Crystals with the half-Heusler structure that contain bismuth: bulk modulus, heat capacity at 300 K and volume per atom

Here we collect the bulk modulus, heat capacity at 300 K and volume per atom of 8 crystals with the half-Heusler structure that contain bismuth. The values come from calculations with PBEsol, run in VASP 6.6.1.

<table>
<tr><th>crystal</th><th>bulk modulus (GPa)</th><th>isobaric heat capacity at 300 K (J/(K·mol of atoms))</th><th>volume per atom (Å³)</th></tr>
<tr><td>ZrCoBi</td><td>133.80</td><td>24</td><td>19.29</td></tr>
<tr><td>ScNiBi</td><td>100.90</td><td>24</td><td>19.54</td></tr>
<tr><td>YNiBi</td><td>90.52</td><td>24</td><td>21.74</td></tr>
<tr><td>YPdBi</td><td>88.05</td><td>25</td><td>24.25</td></tr>
<tr><td>YPtBi</td><td>98.93</td><td>25</td><td>24.49</td></tr>
<tr><td>MgCuBi</td><td>64.76</td><td>25</td><td>21.21</td></tr>
<tr><td>CaAuBi</td><td>59.39</td><td>25</td><td>26.79</td></tr>
<tr><td>MgAgBi</td><td>59.53</td><td>25</td><td>24.33</td></tr>
</table>

In most cases, a higher bulk modulus comes with a lower heat capacity at 300 K. YPtBi and YNiBi go against this trend. YPtBi has the higher bulk modulus of the two, 98.93 GPa against 90.52 GPa. Yet its heat capacity at 300 K is higher: 25 J/(K·mol of atoms) against 24 J/(K·mol of atoms). The series YNiBi 90.52 GPa, YPdBi 88.05 GPa, YPtBi 98.93 GPa changes one element down a group. Its bulk modulus follows no single direction.